Distance to the site's neighbours, maximum gap near the Fermi level and change in volume per atom for cadmium-doped crystals that contain phosphorus

Below are distance to the site's neighbours, maximum gap near the Fermi level and change in volume per atom of 19 cadmium-doped crystals that contain phosphorus. All values were calculated with PBEsol in the unnamed code.

```
crystal	crystal structure	defect	mean distance to neighbours (Å)	max. gap near the Fermi level (eV)	change in volume (%)
AlGaInP3	P3m1	Cd-doped, +1% biaxial strain in the (0001) plane, cell of 24 atoms	2.5058	0.83	0.30
GaAlP2	P3m1	Cd-doped, cell of 36 atoms	2.4886	1.40	0.91
AlGa4InP6	R3	Cd-doped, cell of 24 atoms	2.4970	1.03	1.47
Cu2AgPS4	I-42m	Cd-doped, cell of 32 atoms	2.5028	0.94	3.37
AlIn5AsP5	P3m1	Cd-doped, cell of 48 atoms	2.5594	0.57	0.63
Ga3InP4	Amm2	Cd-doped, cell of 32 atoms	2.4736	0.88	-0.35
GaIn3P4	Amm2	Cd-doped, cell of 32 atoms	2.4997	0.46	-0.30
GaIn3AsP3	Cm	Cd-doped, cell of 32 atoms	2.5271	0.36	-0.28
Ga5In2P7	Imm2	Cd-doped, cell of 28 atoms	2.5095	0.91	-0.45
Al2GaInP4	R3m	Cd-doped, cell of 32 atoms	2.4897	1.09	1.02
AlIn3P4	P-42m	Cd-doped, −2.4% biaxial strain in the (001) plane, cell of 32 atoms	2.5114	1.05	0.88
Al3In5As4P4	Cm	Cd-doped, cell of 32 atoms	2.5698	0.51	-0.41
Na4TiP2O9	Cmme	Cd-doped, cell of 32 atoms	2.3080	3.49	-0.12
GaP	wurtzite	Cd-doped, −0.75% biaxial strain in the (0001) plane, cell of 36 atoms	2.4723	1.19	0.83
AlGa2P3	P3m1	Cd-doped, cell of 36 atoms	2.4916	1.13	1.01
Al4Ga4As5P3	Pm	Cd-doped, cell of 32 atoms	2.5334	0.97	1.11
Al4Ga3P7	R3m	Cd-doped, cell of 42 atoms	2.4995	1.11	0.87
Al6GaP7	Cm	Cd-doped, cell of 42 atoms	2.5044	1.39	0.81
ZnGeP2	I-42d	Cd-doped, cell of 40 atoms	2.4923	1.09	1.20
```

The maximum gap near the Fermi level and the distance to the site's neighbours tend to move in opposite directions: a larger maximum gap near the Fermi level mostly comes with a smaller distance to the site's neighbours. An exception: Cd-doped Al6GaP7 has a larger maximum gap near the Fermi level than Cd-doped Ga3InP4 (1.39 eV against 0.88 eV), while its distance to the site's neighbours is larger (2.5044 Å against 2.4736 Å). The tendency also fails for Cd-doped Al4Ga4As5P3 and Cd-doped GaIn3P4. With 0.97 eV against 0.46 eV, Cd-doped Al4Ga4As5P3 has the larger maximum gap near the Fermi level, while its distance to the site's neighbours is larger: 2.5334 Å against 2.4997 Å. Distance to the site's neighbours ranges from 2.3080 Å for Cd-doped Na4TiP2O9 to 2.5698 Å for Cd-doped Al3In5As4P4. Among the 4 crystals that contain arsenic, the mean distance to the site's neighbours is 2.5474 Å. Among the others it is 2.4831 Å.